In the table below, 7 crystals of three elements are listed together with their minimum optical phonon frequency and Young's modulus, which were calculated with PET-OMAD-S using UPET 0.3.1.

| crystal | structure | min. optical phonon at Γ (cm⁻¹) | Young's modulus (GPa) |
|---|---|---|---|
| Sb4Te3Se3 | P-1 | 37.8 | 41.8 |
| Zn7Se6S | Imm2 | 40.3 | 75.5 |
| LiIn2Ru | Heusler | 145.6 | 113.7 |
| Al2CuPt | P-6m2 | 87.1 | 126.2 |
| Ti3PtSi4 | Pm | 73.5 | 144.1 |
| VWSi4 | Cmmm | 192.4 | 362.2 |
| Sc3NbN4 | Pm-3m | 226.6 | 420.5 |

Sc3NbN4 is found to have the highest Young's modulus in the table (420.5 GPa), while Sb4Te3Se3 has the lowest (41.8 GPa). As a rule, the crystals with the higher Young's modulus are also those with the higher minimum optical phonon frequency. This does not hold for Ti3PtSi4 and LiIn2Ru. The Young's modulus of Ti3PtSi4 is higher (144.1 GPa against 113.7 GPa), but its minimum optical phonon frequency is lower (73.5 cm⁻¹ against 145.6 cm⁻¹).